Calculations with r2SCAN in GPAW give the work function, surface energy and density of states near the Fermi level of the 10 films with (110) faces shown in the table.

| crystal | crystal structure | film | work function (eV) | surface energy (J/m²) | DOS within 0.2 eV of the Fermi level (states/eV per atom) |
|---|---|---|---|---|---|
| AlNiCu(110) | I4mm | 8.2 Å | 4.91 | 1.60 | 0.49 |
| Al3Cu2Ag(110) | P2/m | 7.1 Å | 4.45 | 0.77 | 0.25 |
| ZrTiCN(110) | P4/mmm | 6.7 Å | 2.94 | 1.36 | 0.29 |
| TiAlNi2(110) | Heusler | 8.2 Å | 4.30 | 1.96 | 0.65 |
| Si3C(110) | Imm2 | 16.1 Å | 4.61 | 1.55 | 0.16 |
| TiMoN(110) | I4_1md | 7.4 Å | 3.45 | 2.86 | 0.78 |
| HfTaB2(110) | P4/mmm | 9.3 Å | 5.03 | 2.26 | 0.54 |
| ZrAg(110) | P4/nmm | 9.7 Å | 4.18 | 1.60 | 0.71 |
| Ir(110) | fcc | 16.3 Å | 4.94 | 3.07 | 1.14 |
| AuSn(110) | CsCl type | 14.8 Å | 4.38 | 0.39 | 0.42 |

- The density of states near the Fermi level ranges from 0.16 states/eV per atom for Si3C(110) to 1.14 states/eV per atom for Ir(110).
- A higher density of states near the Fermi level mostly goes with a higher surface energy in this table.
- Compare AuSn(110) and Si3C(110): the density of states near the Fermi level is 0.42 states/eV per atom for AuSn(110) and 0.16 states/eV per atom for Si3C(110), so AuSn(110) has the higher density of states near the Fermi level. Its surface energy, however, is lower: 0.39 J/m² against 1.55 J/m².
- Another counterexample follows from the values for ZrAg(110) and HfTaB2(110). The density of states near the Fermi level is 0.71 states/eV per atom for ZrAg(110) and 0.54 states/eV per atom for HfTaB2(110), and the surface energy is 1.60 J/m² for ZrAg(110) and 2.26 J/m² for HfTaB2(110), so ZrAg(110) has the higher density of states near the Fermi level but its surface energy is lower.